Using GPAW at the PBEsol level, the density of states near the Fermi level, lattice parameter a and density were obtained for 9 crystals of space group P4/nmm that contain bismuth. They are listed below.

\begin{tabular}{lrrr}
\hline
crystal & DOS within 0.2 eV of the Fermi level (states/eV per atom) & a (Å) & density (g/cm³) \\
\hline
In2BiF & 0.26 & 4.0314 & 7.66 \\
BaMgBiCl & 0.27 & 5.6495 & 4.78 \\
LiLaBi2 & 0.31 & 4.5189 & 8.57 \\
CaMnBi2 & 0.35 & 4.4432 & 8.18 \\
CuAuBi & 0.36 & 4.2270 & 13.26 \\
InBiTeO & 0.41 & 4.0532 & 8.28 \\
Bi & 0.56 & 4.5460 & 10.42 \\
MnCdBi2 & 0.66 & 4.6032 & 10.28 \\
Na2ScBiSb & 0.82 & 4.2262 & 4.63 \\
\hline
\end{tabular}

The lattice parameter a and the density appear unrelated for these crystals. The largest lattice parameter a belongs to BaMgBiCl (5.6495 Å) and the smallest to In2BiF (4.0314 Å). CuAuBi and Na2ScBiSb have nearly the same lattice parameter a (4.2270 Å and 4.2262 Å) but clearly different densities (13.26 g/cm³ and 4.63 g/cm³). Not every crystal here need be one that can be made, since some exist only on paper, and the calculations do not settle this.